Table of density, longitudinal speed of sound and Poisson's ratio for crystals that contain mercury

This table gives density, longitudinal speed of sound and Poisson's ratio for 14 crystals that contain mercury, all values calculated with PET-MAD-S 1.6 in UPET.

| crystal | structure | density (g/cm³) | longitudinal speed of sound (km/s) | Poisson's ratio |
|---|---|---|---|---|
| Zn3HgTe2Se2 | P3m1 | 6.2 | 3.54 | 0.309 |
| HgPbS2 | P4/mmm | 8.1 | 3.41 | 0.324 |
| RbHgCl3 | cubic perovskite | 4.4 | 3.34 | 0.330 |
| Zn3Hg2SeS4 | Imm2 | 5.9 | 3.97 | 0.349 |
| ZnHg2SeS2 | Cm | 6.8 | 3.46 | 0.352 |
| Cd3HgTe2Se2 | P3m1 | 6.1 | 3.09 | 0.362 |
| ZnCdHgS3 | P3m1 | 5.6 | 3.91 | 0.364 |
| MgHgS2 | R3m | 4.9 | 3.97 | 0.369 |
| Hg2SeS | P3m1 | 7.6 | 3.00 | 0.371 |
| CdHgSeS | P222 | 6.4 | 3.31 | 0.377 |
| HgCdTe2 | P-4m2 | 6.7 | 2.74 | 0.389 |
| Cd3HgTe4 | P-43m | 6.2 | 2.79 | 0.399 |
| HgPbBi2 | P3m1 | 8.6 | 2.24 | 0.409 |
| Hg2AsI | R-3m | 9.0 | 2.36 | 0.437 |

The longitudinal speed of sound broadly runs against the Poisson's ratio: crystals whose Poisson's ratio is higher mostly have a lower longitudinal speed of sound. Although the Poisson's ratio of MgHgS2 is higher than that of RbHgCl3 (0.369 against 0.330), its longitudinal speed of sound is higher (3.97 km/s against 3.34 km/s). Crystals that contain sulfur, 7 in number, average a longitudinal speed of sound of 3.58 km/s, the others 2.87 km/s.